Films that contain aluminium: mean nearest-neighbour distance and surface energy

The table lists the mean nearest-neighbour distance and surface energy of 14 films that contain aluminium. The values were calculated with PET-OMat-S in UPET.

| crystal | crystal structure | film | mean nearest-neighbour distance (Å) | surface energy (J/m²) |
|---|---|---|---|---|
| AlAgTeSe(010) | Cc | 4.4 Å | 2.504 | 0.2 |
| AlGaIn2P4(11-20) | P3m1 | 10.1 Å | 2.429 | 0.5 |
| AlGa4SbAs4(100) | Imm2 | 6.2 Å | 2.506 | 0.6 |
| AlB2AsP2(11-20) | P3m1 | 3.5 Å | 1.969 | 0.7 |
| Al2In3P5(11-20) | R3m | 6.1 Å | 2.453 | 0.7 |
| GaAlP2(010) | Pmc2_1 | 13.3 Å | 2.351 | 0.8 |
| Al3Ru2(001) | I4/mmm | 14.3 Å | 2.545 | 1.2 |
| Al2NiAg(010) | C2/m | 7.1 Å | 2.532 | 1.2 |
| YAlSi(110) | Cmcm | 11.2 Å | 2.717 | 1.3 |
| Al2W(100) | Cmmm | 5.5 Å | 2.683 | 1.7 |
| NbMn2Al(110) | Heusler | 6.4 Å | 2.566 | 2.1 |
| AlN(110) | zinc blende | 18.5 Å | 1.881 | 2.3 |
| V2AlC(11-20) | P6_3/mmc | 4.3 Å | 2.125 | 2.7 |
| Sc3AlN4(11-20) | R-3m | 4.7 Å | 2.072 | 2.8 |

No clear link between the surface energy and the mean nearest-neighbour distance appears in these data.